Calculated outward shift of the neighbours, maximum shift of a host atom, defect formation energy and density of states near the Fermi level for sulfur vacancies

Below are 10 sulfur vacancies with their outward shift of the neighbours, maximum shift of a host atom, defect formation energy and density of states near the Fermi level. All values were calculated with r2SCAN using the unnamed plane-wave code.

| crystal | crystal structure | defect | mean outward shift of neighbours (Å) | max. shift of a host atom (Å) | defect formation energy (eV) | DOS within 0.4 eV of the Fermi level (states/eV per atom) |
|---|---|---|---|---|---|---|
| Nb3S4 | P6_3/m | S vacancy (6-fold site), cell of 27 atoms | 0.01 | 0.07 | 3.591 | 0.46 |
| TaWMoS6 | – | S vacancy (next to 1 Mo and 2 Ta), sheet, cell of 26 atoms | -0.02 | 0.08 | 3.283 | 0.37 |
| NbW2S6 | – | S vacancy (next to 2 Nb and 1 W), sheet, cell of 26 atoms | -0.02 | 0.09 | 3.161 | 0.39 |
| ReMoTe2S2 | Imm2 | S vacancy (next to 1 Mo and 2 Re), cell of 23 atoms | -0.03 | 0.10 | 3.967 | 0.42 |
| Ti3SeS5 | – | S vacancy (site 2 of 5), sheet, cell of 26 atoms | 0.33 | 0.35 | 2.196 | 0.37 |
| ZnCuS2 | P-4m2 | S vacancy, cell of 31 atoms | 0.54 | 0.54 | 1.269 | 0.50 |
| Cu6SeS5 | P3m1 | S vacancy (site 1 of 5), cell of 35 atoms | 0.35 | 0.55 | 1.708 | 0.38 |
| Sn4S5 | I4/m | S vacancy (5-fold site), cell of 35 atoms | -0.07 | 0.58 | 0.501 | 0.11 |
| Sn4TeSe2S5 | Cm | S vacancy (site 4 of 4), cell of 23 atoms | 0.07 | 0.64 | 1.582 | 0.10 |
| GaCuS2 | Pmn2_1 | S vacancy (next to 1 Cu and 3 Ga), cell of 31 atoms | -0.30 | 1.21 | 2.533 | 0.22 |

Of all the entries, the S vacancy in GaCuS2 has the largest maximum shift of a host atom, at 1.21 Å. The smallest maximum shift of a host atom, 0.07 Å, is found for the S vacancy in Nb3S4. The maximum shift of a host atom and the defect formation energy broadly run in opposite directions: crystals with a larger maximum shift of a host atom generally have a lower defect formation energy.

For the S vacancy in GaCuS2 and the S vacancy in ZnCuS2 the order is different: the S vacancy in GaCuS2 has the larger maximum shift of a host atom (1.21 Å versus 0.54 Å), while its defect formation energy (2.533 eV) is higher than that of the S vacancy in ZnCuS2 (1.269 eV). The 3 crystals that contain copper have a mean maximum shift of a host atom of 0.77 Å, against 0.27 Å for the others. Only neutral defects are considered, with atoms exchanged with the pure elements.